Results for crystals with the fcc structure: electron–phonon coupling constant and Poisson's ratio

Listed in the table are the electron–phonon coupling constant and Poisson's ratio of 8 crystals with the fcc structure, computed with r2SCAN using the unnamed code.

```json
[
  {"crystal": "Zr", "electron–phonon coupling λ": 1.32, "Poisson's ratio": 0.331},
  {"crystal": "Hf", "electron–phonon coupling λ": 0.98, "Poisson's ratio": 0.291},
  {"crystal": "Re", "electron–phonon coupling λ": 0.89, "Poisson's ratio": 0.277},
  {"crystal": "Ir", "electron–phonon coupling λ": 0.43, "Poisson's ratio": 0.239},
  {"crystal": "Pd", "electron–phonon coupling λ": 0.39, "Poisson's ratio": 0.393},
  {"crystal": "Li", "electron–phonon coupling λ": 0.37, "Poisson's ratio": 0.318},
  {"crystal": "Cu", "electron–phonon coupling λ": 0.12, "Poisson's ratio": 0.342},
  {"crystal": "Ca", "electron–phonon coupling λ": 0.12, "Poisson's ratio": 0.286}
]
```

There is no obvious tendency connecting electron–phonon coupling constant and Poisson's ratio in this table, so one cannot be used to guess the other.